How crystals of three elements differ in density of states near the Fermi level and mean nearest-neighbour distance

For 15 crystals of three elements, the density of states near the Fermi level and mean nearest-neighbour distance shown below come from calculations with PBEsol, run in GPAW 26.7.0. The column for mean atomic mass is the exception here: it is read off the formula, not computed.

```
crystal	structure	DOS within 0.2 eV of the Fermi level (states/eV per atom)	mean atomic mass (u)	mean nearest-neighbour distance (Å)
Si2GeC	Cm	0.1	35.2	2.034
CoAgO4	Amm2	0.7	38.5	1.927
NbCrN	P4/nmm	0.4	53.0	2.045
Co2SiGe	P2_1/m	0.6	54.6	2.286
LuVO3	cubic perovskite	0.5	54.8	2.038
Al3Cu3Ru4	C2/m	0.8	67.6	2.510
Li2AuGe	F-43m	0.3	70.9	2.673
MgAg3C	Pm-3m	0.2	72.0	2.320
MnCu2Sn	Cmcm	0.5	75.2	2.616
CdPdSi	Fmmm	0.3	82.3	2.644
CsTlH2	R-3m	0.2	84.8	2.696
Ni2AuGe	Heusler	0.6	96.7	2.570
TaWN2	P4/mmm	0.5	98.2	2.161
ZnInSb	P4/nmm	0.4	100.7	2.917
LuYAg6	R-3m	0.6	113.9	2.898
```

- Looking at mean nearest-neighbour distance alone, ZnInSb leads with 2.917 Å, and CoAgO4 trails with 1.927 Å.
- As a rule, mean nearest-neighbour distance and mean atomic mass rise together in this table.
- The tendency has exceptions, among them Li2AuGe and TaWN2. Although the mean nearest-neighbour distance of Li2AuGe is larger, at 2.673 Å against 2.161 Å, its mean atomic mass is lower: 70.9 u against 98.2 u.